**Point defects in crystals that contain selenium, calculated change in volume per atom and distance to the site's neighbours**

The change in volume per atom and distance to the site's neighbours given here for 14 point defects in crystals that contain selenium come from PET-OMat-S+D3(BJ) calculations in UPET.

| crystal | crystal structure | defect | change in volume (%) | mean distance to neighbours (Å) |
|---|---|---|---|---|
| SnSeS | Pm | 25% I | 5.5 | 3.076 |
| MoSe2 | P6_3/mmc | Bi-doped, cell of 24 atoms | 4.6 | 2.804 |
| W3MoTe4Se4 | Cm | 25% Sb | −1.2 | 2.767 |
| ZrSnSeS3 | P3m1 | Cl-doped, cell of 24 atoms | −0.6 | 2.761 |
| Sb2Te2Se | R-3m | 12.5% Ti | −1.7 | 2.733 |
| BiSbTeSe2 | R3m | 25% Ti | −2.7 | 2.726 |
| BiSb3Te3Se3 | R3m | S-doped, cell of 30 atoms | −0.4 | 2.707 |
| ScAlSe3 | P3m1 | Sn-doped, cell of 35 atoms | 1.9 | 2.703 |
| Ga3InTe2Se2 | P3m1 | 11.1% Sn | 0.1 | 2.646 |
| Sb2TeSeS | P-1 | P-doped, cell of 30 atoms | −1.0 | 2.641 |
| Ag2HgSiTe2Se2 | C2 | Zn-doped, cell of 32 atoms | −0.9 | 2.629 |
| Sb2Se3 | Pnma | Ti-doped, cell of 40 atoms | −0.3 | 2.552 |
| GaIn3Te2Se2 | P3m1 | Si-doped, cell of 32 atoms | −0.9 | 2.441 |
| GaIn3Se2S2 | P3m1 | 16.7% Ge | −0.6 | 2.419 |

The distance to the site's neighbours is largest for SnSeS with 25% I and smallest for GaIn3Se2S2 with 16.7% Ge, at 3.076 Å and 2.419 Å. Knowing the change in volume per atom says little here about the distance to the site's neighbours. Averaged over the 3 crystals that contain indium, the distance to the site's neighbours is 2.502 Å. Over the others it is 2.736 Å.